### Substitution energy and distance to the site's neighbours for a set of arsenic-doped crystals

In this example we computed the substitution energy and distance to the site's neighbours of 14 arsenic-doped crystals. Every calculation used SevenNet-l3i5+D3(BJ) and was run in SevenNet 0.13.0.

| crystal | crystal structure | defect | substitution energy (eV) | mean distance to neighbours (Å) |
|---|---|---|---|---|
| TiSi3O8 | Immm | As-doped, cell of 36 atoms | 9.35 | 2.284 |
| LaClO | P4/nmm | As-doped, cell of 24 atoms | 8.02 | 2.662 |
| Mg6SeS5 | P3m1 | As-doped, cell of 48 atoms | 2.15 | 2.453 |
| Li2CdSnS4 | Pmn2_1 | As-doped, cell of 32 atoms | 2.10 | 2.526 |
| GaIn3Se3S | P3m1 | As-doped, cell of 32 atoms | 1.68 | 2.634 |
| In2SeS | – | As-doped, sheet, cell of 32 atoms | 1.35 | 2.648 |
| SnSeS | P3m1 | As-doped, cell of 27 atoms | 1.28 | 2.711 |
| Cd2TeSe | P3m1 | As-doped, cell of 36 atoms | 1.04 | 2.570 |
| WMoSe2S2 | P-6m2 | As-doped, cell of 24 atoms | 0.86 | 2.521 |
| BP | I-4m2 | As-doped, +1.6% biaxial strain in the (001) plane, cell of 32 atoms | 0.76 | 2.078 |
| Mo2Te3Se | P3m1 | As-doped, cell of 24 atoms | 0.71 | 2.550 |
| Se | P3_221 | As-doped, cell of 27 atoms | 0.02 | 2.527 |
| Te | P3_121 | As-doped, cell of 27 atoms | 0.00 | 2.938 |
| W2Mo2Te3S5 | P3m1 | As-doped, cell of 36 atoms | −0.24 | 2.576 |

The largest distance to the site's neighbours in the table belonged to As-doped Te, with 2.938 Å, and the smallest to As-doped BP, with 2.078 Å. We also compared the substitution energy with the distance to the site's neighbours, but in this table the two showed no clear relation. All defects were treated as neutral, and their energies were given for atoms exchanged with the pure elements.